For 7 crystals of space group R3 that contain oxygen, the band gap and lattice parameter c were computed with PBEsol, using the unnamed plane-wave code. The results are given in the table.

```
crystal,band gap (eV),c (Å)
CdBiO3,0.8,14.74
CdSbO3,1.3,14.57
Cd2BiSbO6,1.7,14.47
TaNbH2O6,2.3,14.31
TaNbAg2O6,1.7,13.83
Li2TaNbO6,3.5,13.80
Na2TaNbO6,2.7,13.66
```

Crystals with a larger lattice parameter c mostly have a smaller band gap, though this is a tendency and not a strict rule. Compare TaNbH2O6 with TaNbAg2O6. Although TaNbH2O6 has the larger lattice parameter c (14.31 Å versus 13.83 Å), its band gap of 2.3 eV is larger than the 1.7 eV of TaNbAg2O6.

Keep in mind that these calculations say nothing about whether each crystal can be made. Some of them are known only from calculations.